## Mean nearest-neighbour distance, density and formation energy for a set of crystals of space group Pm

Using UPET with PET-OMat-S, the mean nearest-neighbour distance, density and formation energy were calculated for 13 crystals of space group Pm, and the table below gives the values. No calculation is needed for the mean atomic mass, which is given by the formula.

| crystal | mean atomic mass (u) | mean nearest-neighbour distance (Å) | density (g/cm³) | formation energy (eV/atom) |
|---|---|---|---|---|
| Ge3SnC4 | 48 | 1.8140 | 5.84 | 0.58 |
| Sc2AlGaN4 | 30 | 1.9698 | 3.95 | −1.30 |
| ZrSn2N4 | 55 | 2.0578 | 5.31 | −0.31 |
| ScInN2 | 47 | 2.2762 | 6.35 | −0.82 |
| Ni6Pd2Si7Ge | 52 | 2.3289 | 6.63 | −0.44 |
| SiGe5P8 | 46 | 2.3300 | 3.26 | 0.19 |
| MgZn3S4 | 44 | 2.3676 | 3.46 | −0.96 |
| Zn2SeS | 60 | 2.3922 | 4.59 | −0.75 |
| Ni2IrMoSi4 | 65 | 2.3989 | 8.01 | −0.40 |
| Pt5IrSi5Ge | 115 | 2.4445 | 12.74 | −0.56 |
| Pd7PtSi4Ge4 | 84 | 2.4831 | 8.77 | −0.50 |
| Ni4CuAgSn2 | 80 | 2.5968 | 9.47 | −0.04 |
| NiAg5Sn2 | 104 | 2.8296 | 9.47 | 0.02 |

On the whole, a higher mean atomic mass goes with a larger mean nearest-neighbour distance in this table. Compared with MgZn3S4, ZrSn2N4 has the higher mean atomic mass (55 u against 44 u). Even so, its mean nearest-neighbour distance is smaller: 2.0578 Å against 2.3676 Å. At one end of the range lies NiAg5Sn2, with a mean nearest-neighbour distance of 2.8296 Å. At the other lies Ge3SnC4, with 1.8140 Å.